**Crystals of space group R3m: volume per atom and density**

For 16 crystals of space group R3m I ran rev-vdW-DF2 calculations in CP2K 2026.2. The table gives the resulting volume per atom and density. The mean atomic mass is not computed. I derived it from the formula.

```
crystal     mean atomic mass (u)  volume per atom (Å³)  density (g/cm³)
Hf2GeN4                    69.38                 12.32              9.4
TaTeS                     113.54                 23.38              8.1
SnPb4Te4Se                153.69                 34.17              7.5
Li2Au                      70.28                 16.95              6.9
HgCdTe2                   142.05                 36.53              6.5
Ge2BiSbTe5                123.78                 32.60              6.3
GaInO3                     46.51                 12.59              6.1
MoSeS                      68.99                 19.37              5.9
AlIn4As5                   86.09                 28.34              5.0
Zn2TeS                     72.60                 24.67              4.9
GaAlN2                     31.18                 11.16              4.6
GeSnS2                     63.86                 23.17              4.6
ZnGeS3                     46.84                 19.57              4.0
Li2Ag                      40.58                 17.57              3.8
SrCaBr3Cl                  67.14                 30.81              3.6
Li2Cu                      25.81                 14.50              3.0
```

HgCdTe2 has the largest volume per atom in the table, 36.53 Å³. GaAlN2 has the smallest, 11.16 Å³. The mean atomic mass and the volume per atom tend to rise together in this table. One exception: Hf2GeN4 has a higher mean atomic mass than ZnGeS3, 69.38 u against 46.84 u, but its volume per atom is smaller, 12.32 Å³ against 19.57 Å³. 5 crystals contain tellurium. Their volume per atom averages 30.27 Å³, against 18.76 Å³ for the remaining ones.